## Computed work function, density of states near the Fermi level and surface energy of films with (010) faces

The table lists work function, density of states near the Fermi level and surface energy for 9 films with (010) faces. All values were calculated with PBEsol in VASP.

```
crystal         crystal structure    film  work function (eV)  DOS within 0.2 eV of the Fermi level (states/eV per atom)  surface energy (J/m²)
CuAg2Sn(010)               P2_1/m   4.5 Å                 4.5                                                      0.433                   0.86
CdCuGe(010)                  Ima2   9.5 Å                 4.1                                                      0.396                   1.00
ZrTiC2(010)                  Pmmn   6.8 Å                 4.2                                                      0.190                   1.75
Al6Ni5Cu(010)                Cmmm  12.2 Å                 4.8                                                      0.436                   1.79
TiSiGe(010)                P2_1/c   4.9 Å                 4.0                                                      0.655                   1.92
CoPtSiGe(010)              Pmc2_1   6.0 Å                 4.7                                                      0.547                   2.03
CoNiSi(010)                  Pnma   5.5 Å                 5.0                                                      1.156                   2.63
TiMo2(010)                 P2_1/m  11.0 Å                 4.6                                                      1.016                   2.70
ZrTiMo2C4(010)               C2/m   6.2 Å                 3.9                                                      0.543                   3.09
```

Of all entries, CoNiSi(010) has the highest density of states near the Fermi level (1.156 states/eV per atom). ZrTiC2(010) has the lowest (0.190 states/eV per atom). Crystals with a higher density of states near the Fermi level mostly have a higher surface energy as well. The tendency does not hold for CuAg2Sn(010) and ZrTiC2(010). CuAg2Sn(010) has a higher density of states near the Fermi level (0.433 states/eV per atom vs. 0.190 states/eV per atom). Its surface energy is nonetheless lower (0.86 J/m² vs. 1.75 J/m²). For the 3 crystals that contain silicon, the mean density of states near the Fermi level is 0.786 states/eV per atom. For the rest it is 0.502 states/eV per atom.